Films that contain zirconium and their minimum direct gap, electron affinity, ionisation energy and surface energy

Below you'll find minimum direct gap, electron affinity, ionisation energy and surface energy for 7 films that contain zirconium. These are calculated values. I used SIESTA with LDA.

```
crystal,crystal structure,film,minimum direct gap (eV),electron affinity (eV),ionisation energy (eV),surface energy (J/m²)
Zr2AuIrSn2(11-20),R3m,4.5 Å,0.226,4.0,4.2,1.91
SrZrO2(11-20),R3m,5.5 Å,0.243,2.0,2.2,0.77
LiZrSiP(100),P4/nmm,3.5 Å,0.381,3.3,3.6,1.81
ZrHf3O8(010),Cmmm,10.4 Å,2.826,4.4,7.1,1.48
ZrO2(100),P4_2/nmc,8.9 Å,3.103,2.2,5.2,1.85
ZrTiO4(001),I4_1/a,7.8 Å,3.206,4.4,7.5,1.44
ZrHfO4(100),Pmmn,7.1 Å,3.473,2.5,5.9,1.52
```

Ionisation energy and minimum direct gap tend to go together. Where the ionisation energy is higher, the minimum direct gap is usually larger too. Compare Zr2AuIrSn2(11-20) with SrZrO2(11-20). Zr2AuIrSn2(11-20) has a higher ionisation energy (4.2 eV against 2.2 eV). Its minimum direct gap, though, is smaller: 0.226 eV against 0.243 eV. ZrTiO4(001) has the highest ionisation energy, at 7.5 eV. SrZrO2(11-20) has the lowest, at 2.2 eV.